Results for crystals that contain silicon: density of states near the Fermi level and volume per atom

For 10 crystals that contain silicon, we calculated density of states near the Fermi level and volume per atom with PBEsol as implemented in VASP, and the results are collected below.

| crystal | structure | DOS within 0.2 eV of the Fermi level (states/eV per atom) | volume per atom (Å³) |
|---|---|---|---|
| Ir2SiGe | P2_1/m | 0.507 | 14.78 |
| HfTiSi | Cmcm | 1.242 | 16.72 |
| Ta3Si | Pm-3n | 1.047 | 16.33 |
| Ti2NbNi2Si3 | Pm | 0.857 | 13.72 |
| CoW2Si3Ge3 | I4mm | 0.244 | 13.63 |
| Hf2Nb3SiCN3 | Imm2 | 0.471 | 12.21 |
| SiSn3C6 | R3m | 0.186 | 13.23 |
| Nb2Ru3MoSi3 | Amm2 | 0.721 | 14.26 |
| LaIn2SiGe | I4mm | 0.577 | 23.40 |
| Ti2Ni3PtSi2 | Pm | 0.460 | 12.74 |

The volume per atom and the density of states near the Fermi level move in the same direction for most of these crystals, with a larger volume per atom generally meaning a higher density of states near the Fermi level. Look at Ir2SiGe and Ti2NbNi2Si3 to see that the rule is not strict: Ir2SiGe has a larger volume per atom (14.78 Å³ against 13.72 Å³), but a lower density of states near the Fermi level (0.507 states/eV per atom against 0.857 states/eV per atom). Hf2Nb3SiCN3 and CoW2Si3Ge3 form one more exception. Although CoW2Si3Ge3 has the larger volume per atom (13.63 Å³, compared with 12.21 Å³ for Hf2Nb3SiCN3), the density of states near the Fermi level of CoW2Si3Ge3 is lower, at 0.244 states/eV per atom against 0.471 states/eV per atom.